# Calculated band gaps of crystals of three elements

Using GPAW 26.7.0, PBEsol calculations were carried out for 10 crystals of three elements. The table holds their calculated band gaps. The calculations used structures relaxed beforehand with PBE. The mean atomic masses were derived from the formulas alone.

| crystal | mean atomic mass (u) | band gap (eV) |
|---|---|---|
| Co4AgRh (P-6) | 74.42 | 0.00 |
| MnCo2Pd (P4mm) | 69.81 | 0.00 |
| BiFeO3 (R3m) | 62.56 | 0.71 |
| RuWO4 (Cmmm) | 58.15 | 0.00 |
| Zn4P2S (P4/mmm) | 50.79 | 0.00 |
| Ga2InN3 (P3m1) | 49.38 | 0.22 |
| SrNbO3 (Imma) | 45.70 | 0.00 |
| GaAlN2 (Pmc2_1) | 31.18 | 2.84 |
| Si4GeC5 (Cm) | 24.50 | 1.30 |
| ScAlO3 (Cm) | 23.99 | 3.03 |

Crystals with a higher mean atomic mass mostly had a smaller band gap. BiFeO3 and SrNbO3 went against this tendency. BiFeO3 had the higher mean atomic mass (62.56 u against 45.70 u), yet its band gap (0.71 eV) was larger than that of SrNbO3 (0.00 eV). PBEsol band gaps tend to underestimate the measured gaps.